## Formation energy and elastic constant C11 in crystals that contain indium

Here we look at 13 crystals that contain indium. The table shows their formation energy and elastic constant C11. We calculated these values with SevenNet-0, using SevenNet.

```
crystal      structure  formation energy (eV/atom)  C11 (GPa)
GaIn4Bi3As2      I-4m2                      -0.060      44.18
InAg3O2           R-3m                      -0.248      60.77
GaIn2BiSe6          R3                      -0.385      66.41
ScGaInAs3         P3m1                      -0.499      70.59
Ga2In5As6P         R3m                      -0.246      80.76
MgIn2N2F2        F-43m                      -0.909      99.44
Al2GaIn2P5         R3m                      -0.404     113.06
In5Ni4Cu          P4/m                      -0.089     142.19
In2Pd3Ge          R-3m                      -0.457     144.46
Sc4InN5            R3m                      -1.338     223.23
YAlIn2O6            R3                      -2.380     269.95
Sc2GaInN4       P4/mmm                      -0.931     333.05
Sc2AlInN4       P4/mmm                      -1.105     337.61
```

There is a tendency in the table. Crystals with a higher formation energy generally show a lower elastic constant C11. It holds for most crystals, but not necessarily for all. Take In5Ni4Cu and ScGaInAs3 as a counterexample. Their formation energy values are -0.089 eV/atom and -0.499 eV/atom. Their elastic constant C11 values are 142.19 GPa and 70.59 GPa. So In5Ni4Cu has the higher formation energy, but its elastic constant C11 is higher. Take the 3 crystals that contain aluminium. Their formation energy averages -1.296 eV/atom. The other crystals average -0.516 eV/atom.